Table 1 gives calculated values of minimum direct gaps for 9 crystals that contain phosphorus. The calculations used HSE06@PBE and were run in GPAW 26.7.0. The crystal structures were relaxed beforehand with PBEsol. The column of mean atomic masses is derived from the formulas, not from the calculations.

```
crystal,mean atomic mass (u),minimum direct gap (eV)
AlB4P5 (Cm),22.5,1.36
AlB5As2P4 (Cm),29.6,2.19
Si3P4 (P31c),29.7,1.42
Al2AsP (Cc),40.0,2.13
Al2In2AsP3 (Pm),56.4,1.77
Al2In3As2P3 (Cm),64.1,1.68
In5BP6 (Cm),64.2,1.26
Al2GaSb2P (Cm),66.4,1.48
Cd2P3I (C2/c),74.1,2.28
```

Of the crystals listed, Cd2P3I has the largest minimum direct gap, at 2.28 eV. The smallest minimum direct gap belongs to In5BP6, at 1.26 eV. Within this table, the minimum direct gap and the mean atomic mass show no evident correlation. Averaged over the 4 crystals that contain arsenic, the minimum direct gap is 1.94 eV. For the rest of the table the mean is 1.56 eV.

Such results say nothing about whether each crystal can actually be made. Some of the crystals have so far been described only on paper.